Calculations with PBEsol, performed in VASP 6.6.1, provide the gap between filled and empty levels and defect formation energy of 14 point defects in crystals that contain nitrogen, which are shown in the table.

| crystal | crystal structure | defect | gap between filled and empty levels (eV) | defect formation energy (eV) |
|---|---|---|---|---|
| In4AsN3 | P-43m | In vacancy, cell of 31 atoms | 0.00 | 1.50 |
| YScN2 | P3m1 | Li interstitial, cell of 37 atoms | 0.00 | 1.57 |
| AlN | rock salt | Al vacancy, +0.8% biaxial strain in the (111) plane, cell of 31 atoms | 0.00 | 5.10 |
| Si5GeN8 | I-4 | N vacancy (next to 1 Ge and 2 Si), cell of 27 atoms | 0.16 | 4.29 |
| CsCN | Amm2 | C-on-N antisite, cell of 36 atoms | 0.90 | 4.85 |
| HfSiGe4N8 | C2/m | Ge vacancy (6-fold site), cell of 27 atoms | 1.25 | 4.37 |
| B3P2N | Imm2 | P-on-B antisite (next to 2 N), cell of 30 atoms | 0.84 | 1.68 |
| AlGaIn2N4 | P3m1 | In-on-Ga antisite, cell of 32 atoms | 0.59 | 1.12 |
| NiCN2 | Cmcm | Ni vacancy, cell of 31 atoms | 0.00 | 1.03 |
| Y3Sc5N8 | Pmm2 | N vacancy (site 4 of 6), cell of 31 atoms | 0.00 | 3.29 |
| YSc2InN4 | P2/m | In-on-Y antisite, cell of 32 atoms | 0.85 | 4.00 |
| Si2Ge3SnN8 | R3m | Sn-on-Si antisite (4-fold site), cell of 28 atoms | 2.33 | 2.32 |
| HfSi5N8 | I-4 | N interstitial, cell of 29 atoms | 0.17 | 2.45 |
| Si2GeN4 | P2_1/m | Si-on-Ge antisite, cell of 42 atoms | 3.66 | -2.45 |

In this set, the Al vacancy in AlN stands at the top in defect formation energy, with 5.10 eV, and the Si-on-Ge antisite in Si2GeN4 at the bottom, with -2.45 eV. Sorting the crystals by defect formation energy reveals no consistent pattern in their gap between filled and empty levels.